Computed formation energy, effective hole mass and mean nearest-neighbour distance for crystals that contain selenium

The following 15 crystals that contain selenium are shown with formation energy, effective hole mass and mean nearest-neighbour distance. The calculations used PBE+D3(BJ) and were run in SIESTA. The mean atomic mass comes from the chemical formula, not from the calculations.

| crystal | structure | formation energy (eV/atom) | hole mass (mₑ) | mean nearest-neighbour distance (Å) | mean atomic mass (u) |
|---|---|---|---|---|---|
| AlGaInSe2S | Cm | -0.663 | 0.33 | 2.449 | 66.9 |
| Al3In3Se4S2 | Cm | -0.652 | 0.36 | 2.508 | 67.1 |
| Ga4Se3S | Cm | -0.641 | 0.24 | 2.436 | 68.5 |
| Al2GaIn3Se4S2 | Cm | -0.629 | 0.29 | 2.510 | 70.7 |
| Cd4SeS3 | P3m1 | -0.691 | 0.34 | 2.538 | 78.1 |
| Ga4TeSe3 | Cm | -0.506 | 0.16 | 2.495 | 80.4 |
| Zn6Te4SeS | C222 | -0.383 | 0.22 | 2.527 | 84.5 |
| GaInSe2 | R3m | -0.522 | 0.12 | 2.594 | 85.6 |
| Sn3Se5S | R3 | -0.428 | 0.57 | 2.698 | 87.0 |
| ZnIn2Se4 | I-42m | -0.573 | 0.22 | 2.545 | 87.3 |
| In4Se3S | P-3m1 | -0.534 | 0.11 | 2.650 | 91.0 |
| In4Se3S | P-6m2 | -0.534 | 0.11 | 2.650 | 91.0 |
| Mg2ZnHgTe3Se | Pm | -0.529 | 0.23 | 2.644 | 97.0 |
| ZnIn2Te2Se2 | Fmm2 | -0.415 | 0.15 | 2.612 | 101.2 |
| Cd6Te3Se2S | Cm | -0.426 | 0.18 | 2.673 | 103.9 |

Sn3Se5S has the largest mean nearest-neighbour distance in the table, 2.698 Å. Ga4Se3S has the smallest mean nearest-neighbour distance, 2.436 Å. In general, the larger the mean nearest-neighbour distance, the higher the mean atomic mass. One exception is Sn3Se5S against ZnIn2Te2Se2. Sn3Se5S has the larger mean nearest-neighbour distance (2.698 Å against 2.612 Å), but its mean atomic mass is lower: 87.0 u against 101.2 u.